Table of outward shift of the neighbours and defect formation energy for point defects in crystals that contain oxygen

Calculated values of outward shift of the neighbours and defect formation energy are given for 16 point defects in crystals that contain oxygen. All calculations were carried out in MACE 0.3.16 at the MACE-MPA-0 level.

| crystal | crystal structure | defect | mean outward shift of neighbours (Å) | defect formation energy (eV) |
|---|---|---|---|---|
| Cu2O | Pn-3m | O vacancy, cell of 23 atoms | -0.35 | 2.328 |
| CaCO3 | R-3c | O vacancy, cell of 29 atoms | -0.28 | 5.444 |
| KNbO3 | Amm2 | Nb vacancy, −1% biaxial strain in the (100) plane, cell of 29 atoms | -0.26 | 12.542 |
| MgZn2O3 | P3m1 | O vacancy (site 5 of 6), cell of 35 atoms | -0.24 | 4.279 |
| MgZnO2 | P3m1 | O vacancy (next to 1 Mg and 3 Zn), −4.5% biaxial strain in the (0001) plane, cell of 35 atoms | -0.22 | 4.303 |
| ZrTiO4 | I-4m2 | Ti-on-Zr antisite, cell of 30 atoms | -0.11 | 0.835 |
| MgCO3 | R-3c | O vacancy, cell of 29 atoms | -0.08 | 5.863 |
| SiGeO4 | Cmmm | Si-on-Ge antisite, cell of 24 atoms | -0.07 | -2.913 |
| Sr2TiSnO6 | C2/m | O vacancy (5-fold site), cell of 29 atoms | -0.06 | 4.243 |
| AlGaO3 | Cm | O vacancy (site 2 of 6), cell of 29 atoms | -0.02 | 6.971 |
| AlGaCu2O4 | P-3m1 | Cu-on-Ga antisite, −1.2% biaxial strain in the (0001) plane, cell of 32 atoms | 0.03 | 3.444 |
| ScGaO3 | P6_3/mmc | Sc-on-Ga antisite, cell of 30 atoms | 0.07 | -4.703 |
| Mg2GeSnO6 | R3 | Mg-on-Ge antisite, cell of 40 atoms | 0.13 | 1.330 |
| InGaZnO4 | R3m | Zn vacancy, cell of 27 atoms | 0.17 | 5.525 |
| TiIrO4 | Cmmm | Ti vacancy, cell of 23 atoms | 0.17 | 8.592 |
| InBO3 | R-3c | O vacancy, cell of 39 atoms | 0.41 | 5.906 |

The outward shifts of the neighbours range from -0.35 Å for the O vacancy in Cu2O to 0.41 Å for the O vacancy in InBO3. No tendency linking the outward shift of the neighbours to the defect formation energy could be identified from these data.